### Results for point defects in crystals that contain sulfur: outward shift of the neighbours, defect formation energy and maximum shift of a host atom

For 18 point defects in crystals that contain sulfur, I calculated the outward shift of the neighbours, defect formation energy and maximum shift of a host atom with PET-OMat-S+D3(BJ) as implemented in UPET 0.3.1. The results are collected in the following table.

| crystal | crystal structure | defect | mean outward shift of neighbours (Å) | defect formation energy (eV) | max. shift of a host atom (Å) |
|---|---|---|---|---|---|
| Ga8Se7S | P3m1 | Se vacancy (site 3 of 7), cell of 47 atoms | -0.356 | 2.71 | 0.37 |
| Al2SeS | – | Se vacancy, sheet, cell of 35 atoms | -0.275 | 2.83 | 0.33 |
| Zn2Cd2SeS3 | P3m1 | Se vacancy, cell of 31 atoms | -0.260 | 3.69 | 0.69 |
| WSeS | P3m1 | S vacancy (site 2 of 4), cell of 35 atoms | -0.032 | 3.85 | 0.06 |
| WMoSe2S2 | P3m1 | S vacancy (site 4 of 4), cell of 35 atoms | -0.032 | 3.81 | 0.06 |
| GaIn3Se3S | P3m1 | S-on-Se antisite (site 3 of 3), cell of 32 atoms | -0.031 | -0.26 | 0.03 |
| WMo3Se6S2 | Cm | Se vacancy (site 5 of 6), cell of 23 atoms | -0.028 | 3.23 | 0.06 |
| W2SeS3 | P3m1 | W vacancy (next to 6 S), cell of 23 atoms | -0.021 | 6.19 | 0.06 |
| WMoS4 | Pmma | S vacancy (next to 1 Mo and 2 W), cell of 23 atoms | -0.018 | 3.52 | 0.04 |
| ZrTiS4 | P3m1 | Ti vacancy, cell of 23 atoms | -0.007 | 7.59 | 0.09 |
| Zr2Hf2SnS10 | P-3m1 | Zr-on-Hf antisite, cell of 45 atoms | 0.018 | 0.11 | 0.02 |
| Sn2Se3S | Pm | Sn-on-Se antisite (site 2 of 3), cell of 24 atoms | 0.040 | 0.91 | 0.67 |
| SbS | P-3m1 | Sb-on-S antisite (site 3 of 3), cell of 36 atoms | 0.070 | 0.91 | 0.25 |
| Ga2SeS | P3m1 | Ga vacancy (site 8 of 8), cell of 47 atoms | 0.108 | 2.87 | 1.20 |
| Sn2SeS3 | – | Sn-on-Se antisite, sheet, cell of 36 atoms | 0.121 | 1.34 | 0.69 |
| HfSnS4 | Imma | S vacancy (next to 1 Hf and 2 Sn), cell of 23 atoms | 0.129 | 1.66 | 0.44 |
| Cd5Se2S3 | R3m | Cd-on-Se antisite (site 1 of 2), cell of 30 atoms | 0.166 | 3.46 | 0.36 |
| HfSeS | P2_1/m | Se vacancy, cell of 23 atoms | 0.293 | 3.11 | 0.30 |

In this table I see no clear relation between the defect formation energy and the outward shift of the neighbours. The defect formation energy ranges from -0.26 eV for the S-on-Se antisite in GaIn3Se3S to 7.59 eV for the Ti vacancy in ZrTiS4.